For 17 crystals that contain germanium, the minimum direct gaps were calculated with G0W0@PBEsol in VASP, and the results are collected below. The crystal structures had been relaxed beforehand with a different method, PBE. Only the mean atomic mass is not a calculated result. It is obtained from the formula.

\begin{tabular}{lrr}
\hline
crystal & minimum direct gap (eV) & mean atomic mass (u) \\
\hline
ZrHf2GeO8 (Amm2) & 4.05 & 54.07 \\
Ti2GeO6 (C222) & 6.20 & 29.37 \\
Mg2ZrGeO6 (R3) & 5.82 & 30.85 \\
GeO2 (rutile) & 3.09 & 34.88 \\
Si5Ge (P3m1) & 1.91 & 35.51 \\
SiGe (P3m1) & 1.11 & 50.36 \\
TiGeO3 (P4mm) & 4.26 & 33.70 \\
Zr2GeO6 (C222) & 6.72 & 39.01 \\
Hf2GeO6 (Immm) & 2.19 & 58.40 \\
Mg2SiGeO6 (R3) & 6.98 & 24.53 \\
HfGeN2 (R-3m) & 1.36 & 69.78 \\
HfGeO4 (Cmmm) & 3.20 & 52.52 \\
SiGe3N4O2 (P1) & 5.06 & 33.40 \\
SiGeN2O (P2\_1) & 5.74 & 28.95 \\
ZrGeO4 (I-4m2) & 4.90 & 37.98 \\
ZrGeO4 (Cmmm) & 2.93 & 37.98 \\
Ti3GeO8 (P-4m2) & 4.06 & 28.69 \\
\hline
\end{tabular}

The minimum direct gap ranges from 1.11 eV for SiGe up to 6.98 eV for Mg2SiGeO6. On the whole, the minimum direct gap is smaller where the mean atomic mass is higher, although the rule is not strict. Not every pair fits, however. Compared with Ti3GeO8, Zr2GeO6 has the higher mean atomic mass, 39.01 u against 28.69 u, and still its minimum direct gap of 6.72 eV is larger than the 4.06 eV of Ti3GeO8. Whether each of these crystals can be made is not something these calculations can decide, and some of them have so far existed only on paper.